**Crystals of space group Aem2: calculated volumes per atom**

This table reports calculated volumes per atom for 10 crystals of space group Aem2. The calculations used SevenNet-0 in SevenNet 0.13.0. The mean atomic mass follows from the formula alone and was not calculated.

```
crystal      volume per atom (Å³)  mean atomic mass (u)
YMgScO4                     12.35                 31.74
AlGaIn2N4                   13.46                 47.80
GaCd2AgO4                   15.65                 58.30
GaCd2AuO4                   15.80                 69.44
InCuO                       17.17                 64.79
AlIn3AsP3                   25.54                 67.41
CuAgHgSnSe4                 27.56                100.83
MgZnSn2As4                  27.65                 78.35
Zn2AlCuTe4                  28.80                 91.46
MgAg2SiTe4                  32.32                 97.32
```

With 32.32 Å³, MgAg2SiTe4 shows the largest volume per atom of the crystals listed, whereas YMgScO4 shows the smallest volume per atom, 12.35 Å³. In most cases, the volume per atom is larger where the mean atomic mass is higher.

Comparing CuAgHgSnSe4 with Zn2AlCuTe4 gives a counterexample. The mean atomic mass of CuAgHgSnSe4 (100.83 u) exceeds that of Zn2AlCuTe4 (91.46 u), while the volume per atom of CuAgHgSnSe4 (27.56 Å³) is smaller than that of Zn2AlCuTe4 (28.80 Å³). For the 4 crystals that contain oxygen, the volume per atom averages 15.24 Å³. The other crystals average 25.89 Å³.